Results for films with (11-20) faces: mean nearest-neighbour distance and surface energy

The values in this table come from MACE-MPA-0 calculations in MACE 0.3.16 and cover the mean nearest-neighbour distance and surface energy of 14 films with (11-20) faces.

<table>
<tr><th>crystal</th><th>crystal structure</th><th>film</th><th>mean nearest-neighbour distance (Å)</th><th>surface energy (J/m²)</th></tr>
<tr><td>HfNbC2(11-20)</td><td>R-3m</td><td>4.8 Å</td><td>2.191</td><td>2.956</td></tr>
<tr><td>Nb3VN4(11-20)</td><td>P-6m2</td><td>4.4 Å</td><td>2.049</td><td>2.199</td></tr>
<tr><td>ScGaN2(11-20)</td><td>R-3m</td><td>4.7 Å</td><td>2.078</td><td>2.019</td></tr>
<tr><td>YAl3N4(11-20)</td><td>P3m1</td><td>6.5 Å</td><td>1.893</td><td>1.079</td></tr>
<tr><td>AlAuO2(11-20)</td><td>P6_3/mmc</td><td>5.9 Å</td><td>1.869</td><td>0.990</td></tr>
<tr><td>In2CO(11-20)</td><td>R3m</td><td>5.5 Å</td><td>2.130</td><td>0.906</td></tr>
<tr><td>Al2AsP(11-20)</td><td>R3m</td><td>11.9 Å</td><td>2.372</td><td>0.708</td></tr>
<tr><td>Al4GaAs5(11-20)</td><td>R3m</td><td>4.1 Å</td><td>2.434</td><td>0.610</td></tr>
<tr><td>Ge3Sn2C(11-20)</td><td>P3m1</td><td>7.9 Å</td><td>2.287</td><td>0.589</td></tr>
<tr><td>Ga2SbAs(11-20)</td><td>R3m</td><td>8.5 Å</td><td>2.520</td><td>0.435</td></tr>
<tr><td>GaIn3As4(11-20)</td><td>R3m</td><td>4.3 Å</td><td>2.555</td><td>0.406</td></tr>
<tr><td>GeSnTeSe(11-20)</td><td>R3m</td><td>6.4 Å</td><td>2.678</td><td>0.340</td></tr>
<tr><td>Al2BiAs(11-20)</td><td>P3m1</td><td>8.5 Å</td><td>2.538</td><td>0.297</td></tr>
<tr><td>MgTe(11-20)</td><td>wurtzite</td><td>11.4 Å</td><td>2.769</td><td>0.295</td></tr>
</table>

Ranking the crystals by surface energy and by mean nearest-neighbour distance gives broadly opposite orders, with a higher surface energy usually meaning a smaller mean nearest-neighbour distance. The tendency does not hold between HfNbC2(11-20) and AlAuO2(11-20): the surface energy is 2.956 J/m² for HfNbC2(11-20) and 0.990 J/m² for AlAuO2(11-20), but the mean nearest-neighbour distance is 2.191 Å for HfNbC2(11-20) and 1.869 Å for AlAuO2(11-20), so HfNbC2(11-20) has the larger mean nearest-neighbour distance. For the 3 crystals that contain nitrogen, the mean surface energy comes to 1.766 J/m². The remaining crystals average 0.776 J/m².